# Table of calculated formation energy, elastic constant C13, Debye temperature and density for crystals of space group I-4m2

Listed below are the formation energy, elastic constant C13, Debye temperature and density of 14 crystals of space group I-4m2, as calculated with MACE-MPA-0 using MACE.

```
crystal     formation energy (eV/atom)  C13 (GPa)  elastic Debye temperature (K)  density (g/cm³)
CdHgTeSe                        -0.367         31                          148.6              6.4
CuAg2Sn                          0.054         68                          156.0              9.3
CdHg4S5                         -0.236         44                          168.2              6.6
Mg2HgTe2Se                      -0.745         30                          177.8              4.9
MgScSe2I                        -1.266         33                          195.0              3.9
In3SbAs2                        -0.191         40                          196.7              5.4
GaIn2Sb2P                       -0.151         41                          219.9              5.2
In3As2P                         -0.241         49                          232.6              5.1
Ga2InSbAs2                      -0.232         42                          239.0              5.2
ThGaSi                          -0.646         69                          314.1              8.6
Hf2SiSnO8                       -2.911        138                          395.8              7.1
Al4GaP5                         -0.592         75                          490.0              2.7
TaAlO4                          -3.043        127                          493.3              6.4
MnMoN                           -0.276         60                          506.2              8.1
```

Where the Debye temperature is higher, the elastic constant C13 is mostly higher too. One deviation from the trend is found when GaIn2Sb2P is compared with CuAg2Sn: with a higher Debye temperature (219.9 K against 156.0 K), GaIn2Sb2P nevertheless has an elastic constant C13 that is lower (41 GPa against 68 GPa). An additional case in which the trend is not obeyed is given by In3SbAs2 and CdHg4S5. Of the two, the higher Debye temperature is found for In3SbAs2, at 196.7 K versus 168.2 K, while the elastic constant C13 of In3SbAs2 is lower, at 40 GPa versus 44 GPa. When the crystals are divided according to whether they contain mercury, the mean Debye temperature is 164.9 K for the 3 that do and 312.6 K for those that do not.